# Calculated values of outward shift of the neighbours, maximum shift of a host atom and maximum gap near the Fermi level for strontium vacancies

I computed the outward shift of the neighbours, maximum shift of a host atom and maximum gap near the Fermi level of 15 strontium vacancies at the r2SCAN level with VASP, and the table below summarizes the values.

```
crystal      crystal structure                                      defect  mean outward shift of neighbours (Å)  max. shift of a host atom (Å)  max. gap near the Fermi level (eV)
SrAlGeH                   P3m1                Sr vacancy, cell of 35 atoms                                  0.01                            0.1                                1.09
Sr2TaInO6                 C2/m                Sr vacancy, cell of 29 atoms                                  0.26                            0.3                                4.66
SrTiO3        cubic perovskite                Sr vacancy, cell of 39 atoms                                  0.08                            0.1                                2.40
BaSrZrGeO6               F-43m                Sr vacancy, cell of 39 atoms                                  0.10                            0.1                                4.66
SrH2                  fluorite                Sr vacancy, cell of 23 atoms                                  0.33                            0.3                                1.64
Sr6GaN5               P6_3/mcm                Sr vacancy, cell of 23 atoms                                  0.18                            0.4                                0.53
SrI2                  fluorite                Sr vacancy, cell of 23 atoms                                  0.11                            0.1                                3.55
CsSrCl3                   Cmcm                Sr vacancy, cell of 29 atoms                                  0.40                            1.1                                4.34
Sr2ZrTiO6                 I4/m                Sr vacancy, cell of 29 atoms                                  0.07                            0.3                                2.96
SrMoO4                  I4_1/a                Sr vacancy, cell of 23 atoms                                  0.11                            0.4                                3.04
SrO                  rock salt                Sr vacancy, cell of 31 atoms                                  0.19                            0.2                                3.78
SrZrN2                    R-3m                Sr vacancy, cell of 51 atoms                                  0.12                            0.2                                0.99
BaSr7Ti8O24              Pm-3m  Sr vacancy (site 3 of 3), cell of 39 atoms                                  0.08                            0.1                                2.39
SrAu2O4                 I4_1/a                Sr vacancy, cell of 27 atoms                                  0.10                            0.1                                1.56
SrGa2Te4                  Cccm                Sr vacancy, cell of 27 atoms                                  0.00                            0.1                                0.66
```

The outward shift of the neighbours ranges from 0.00 Å for the Sr vacancy in SrGa2Te4 to 0.40 Å for the Sr vacancy in CsSrCl3. Crystals with a larger maximum shift of a host atom tend to have a larger outward shift of the neighbours as well, although the trend is not without exceptions. This does not hold for the Sr vacancy in Sr2ZrTiO6 and the Sr vacancy in SrI2. Although the maximum shift of a host atom of the Sr vacancy in Sr2ZrTiO6 is larger (0.3 Å compared with 0.1 Å), its outward shift of the neighbours of 0.07 Å is smaller than the 0.11 Å of the Sr vacancy in SrI2.